Calculations with PBE, run in GPAW 26.7.0, gave the in-plane Young's modulus and mean nearest-neighbour distance of 13 sheets that contain molybdenum, which are listed in the table.

| crystal | in-plane Young's modulus (N/m) | mean nearest-neighbour distance (Å) |
|---|---|---|
| MoSe2 | 103 | 2.54 |
| WMoSeS3 | 125 | 2.43 |
| WMoTe4 | 83 | 2.75 |
| NbMoTe4 | 55 | 2.78 |
| TaMoTe4 | 61 | 2.75 |
| MoTeSe | 91 | 2.62 |
| W2MoTe3S3 | 106 | 2.53 |
| WMoS4 | 131 | 2.41 |
| Mo2SeS3 | 118 | 2.45 |
| WMoSe4 | 109 | 2.54 |
| MoS2 | 123 | 2.41 |
| MoTe2 | 79 | 2.73 |
| Mo2TeSe3 | 97 | 2.57 |

The highest in-plane Young's modulus in the table was found for WMoS4 (131 N/m), the lowest in-plane Young's modulus for NbMoTe4 (55 N/m). Crystals with a larger mean nearest-neighbour distance mostly had a lower in-plane Young's modulus.

Against this tendency, WMoSeS3 had a larger mean nearest-neighbour distance than MoS2 (2.43 Å against 2.41 Å) but an in-plane Young's modulus that was higher (125 N/m against 123 N/m). We compared the 7 crystals that contain tellurium with the rest: their mean in-plane Young's modulus was 82 N/m, compared with 118 N/m for the others.